For 16 crystals of 5 elements, the table gives the formation energy and mean nearest-neighbour distance as calculated with MACE-MPA-0 in MACE. The mean atomic mass comes from the formula alone, not from the calculations.

\begin{tabular}{lrrrr}
\hline
crystal & structure & formation energy (eV/atom) & mean nearest-neighbour distance (Å) & mean atomic mass (u) \\
\hline
ZnAgP2HO7 & P-1 & -1.86 & 1.56 & 29.0 \\
Al2B2AsPN2 & P3m1 & -0.64 & 1.79 & 26.2 \\
Zn4Si2GeSnN8 & P1 & -0.47 & 1.86 & 38.8 \\
HfSiGeSnO8 & Cm & -2.42 & 1.88 & 43.8 \\
Sc2AlGaCd2O8 & Pm & -2.53 & 2.01 & 38.5 \\
AlGa3SbPN2 & Pm & -0.24 & 2.09 & 52.1 \\
SrCaHfTiO6 & I-4 & -3.40 & 2.10 & 45.0 \\
BaMgZrTiO6 & F-43m & -2.94 & 2.16 & 39.7 \\
ZrHfTi2NbN5 & Imm2 & -1.60 & 2.17 & 52.8 \\
SrCaZrHfO6 & F-43m & -3.38 & 2.24 & 49.3 \\
BaSrCeSnO6 & Pmmm & -2.80 & 2.29 & 58.0 \\
Sc3CuTeSeS3 & P-6 & -1.11 & 2.40 & 55.7 \\
BeCdSnPbAs4 & I-4 & -0.06 & 2.44 & 93.4 \\
Al2GaInAs3P & Amm2 & -0.38 & 2.48 & 61.8 \\
Zn4Hg4Te3SeS4 & P3m1 & -0.38 & 2.48 & 103.4 \\
Ti2TaNbCu2Ru2 & Pmm2 & -0.22 & 2.62 & 87.4 \\
\hline
\end{tabular}

The mean atomic mass and the mean nearest-neighbour distance tend to rise together. AlGa3SbPN2 and BaMgZrTiO6 run against this tendency. AlGa3SbPN2 has the higher mean atomic mass, 52.1 u against 39.7 u, but its mean nearest-neighbour distance, 2.09 Å, is smaller than the 2.16 Å of BaMgZrTiO6. The mean nearest-neighbour distance ranges from 1.56 Å for ZnAgP2HO7 to 2.62 Å for Ti2TaNbCu2Ru2.